**Calculated elastic constant C13, elastic constant C33 and minimum optical phonon frequency of crystals of space group P4/mmm**

For 12 crystals of space group P4/mmm, the table gives the elastic constant C13, elastic constant C33 and minimum optical phonon frequency as we calculate them with PET-OMAD-S, using UPET 0.3.1.

| crystal | C13 (GPa) | C33 (GPa) | min. optical phonon at Γ (cm⁻¹) |
|---|---|---|---|
| Tl2IBr | 5 | 47 | 14.53 |
| Cs2YAgI6 | 7 | 17 | 13.78 |
| NaLiSc2Te4 | 19 | 139 | 36.01 |
| La6MgIn | 26 | 50 | 16.98 |
| MgZr2N3Cl | 33 | 393 | 85.91 |
| CaSnBi2 | 40 | 55 | 55.36 |
| SrHf2W2S6 | 51 | 135 | -78.05 |
| ZrTiCN | 89 | 477 | 240.51 |
| TiVCN | 121 | 622 | 228.84 |
| ScBN2 | 140 | 414 | -720.32 |
| TiTa4Mo5 | 157 | 289 | 33.07 |
| Ti2Ru3Mo | 185 | 346 | 109.74 |

In most cases, a higher elastic constant C33 goes with a higher elastic constant C13. The tendency does not hold for ZrTiCN and TiTa4Mo5. Although ZrTiCN has the higher elastic constant C33 of the two, 477 GPa against 289 GPa, its elastic constant C13 of 89 GPa is lower than the 157 GPa of TiTa4Mo5. Negative values in the phonon table stand for imaginary frequencies. They tell us that this form of the structure is not stable.